### Densities of states near the Fermi level of crystals of four elements

For 6 crystals of four elements, the densities of states near the Fermi level were calculated with LDA in FLEUR MaX-R8.1, and the results are collected in the table. The geometries come from an earlier relaxation with PBE+D3(BJ). Mean atomic masses are given for reference. They follow from the chemical formulas and are not results of the calculations.

```
crystal     structure  DOS within 0.2 eV of the Fermi level (states/eV per atom)  mean atomic mass (u)
NbBi2SbBr2      P-6m2                                                       0.51                132.07
InAgNF           P3m1                                                       0.47                 63.92
AlAuPCl           R3m                                                       0.27                 72.59
TaMoTe2Se2      P-6m2                                                       0.84                115.01
ZrHfAs2Br2       P2/m                                                       0.31                 96.56
ReSnSe2S2        P3m1                                                       0.50                 87.83
```

- Crystals with a higher mean atomic mass tend to have a higher density of states near the Fermi level as well.
- The trend does not hold everywhere. Compared with TaMoTe2Se2, NbBi2SbBr2 has a higher mean atomic mass (132.07 u against 115.01 u), but its density of states near the Fermi level is lower (0.51 states/eV per atom against 0.84 states/eV per atom).
- The highest density of states near the Fermi level in the table belongs to TaMoTe2Se2 (0.84 states/eV per atom), the lowest to AlAuPCl (0.27 states/eV per atom).